Crystals of space group C2/c: formation energy and band gap

For 10 crystals of space group C2/c, the formation energy and band gap were calculated with PBEsol in VASP. The values are given below. The mean atomic mass is not a calculated result. It follows from the formula.

| crystal | formation energy (eV/atom) | mean atomic mass (u) | band gap (eV) |
|---|---|---|---|
| LaScO3 | -3.63 | 46.37 | 3.99 |
| HfSiO4 | -3.06 | 45.10 | 4.33 |
| NaMgBO3 | -2.48 | 17.68 | 3.67 |
| Ba2ZnO3 | -2.33 | 64.67 | 2.89 |
| Ba2CdO3 | -2.14 | 72.51 | 2.10 |
| Ba2HgO3 | -1.93 | 87.21 | 1.31 |
| MgH2SO5 | -1.80 | 15.38 | 5.63 |
| Ti2CrN3 | -1.48 | 31.63 | 0.00 |
| LiAgPtH2 | -0.21 | 62.38 | 0.00 |
| Fe4Co | 0.02 | 56.46 | 0.00 |

A larger band gap tends to go with a lower formation energy, though not in every case. Against the tendency, the formation energy of MgH2SO5 is higher than that of NaMgBO3 (-1.80 eV/atom against -2.48 eV/atom), although MgH2SO5 has the larger band gap (5.63 eV against 3.67 eV).